# Calculated effective hole mass, minimum direct gap and effective electron mass of crystals of space group R3m

We calculated the effective hole mass, minimum direct gap and effective electron mass of 11 crystals of space group R3m with r2SCAN, using VASP 6.6.1, and the results are given below. The mean atomic mass was not a calculated result but followed from the formula.

```
crystal    hole mass (mₑ)  minimum direct gap (eV)  electron mass (mₑ)  mean atomic mass (u)
GaB4N5                0.9                      3.4                0.49                  18.3
B5As2P3               0.3                      2.9                0.31                  29.7
Al5As4P               0.3                      2.6                0.32                  46.6
NbCu3Se3S             0.6                      2.0                1.09                  69.1
SrPH                  0.4                      2.0                0.40                  39.9
LuGaO3                1.8                      1.9                0.27                  58.5
Al3GaInP5             0.4                      1.7                0.36                  42.0
AlIn4P5               0.2                      1.4                0.11                  64.1
Zn2TeSe               0.2                      1.0                0.13                  84.3
InAlSb2               0.1                      0.8                0.06                  96.3
Al4B3As6N             0.3                      0.3                0.24                  43.1
```

On the whole, the effective electron mass rose with the effective hole mass, though not in every case. A counterexample was LuGaO3 compared with SrPH. Its effective hole mass of 1.8 mₑ exceeded the 0.4 mₑ of SrPH, but its effective electron mass of 0.27 mₑ was smaller than the 0.40 mₑ of SrPH.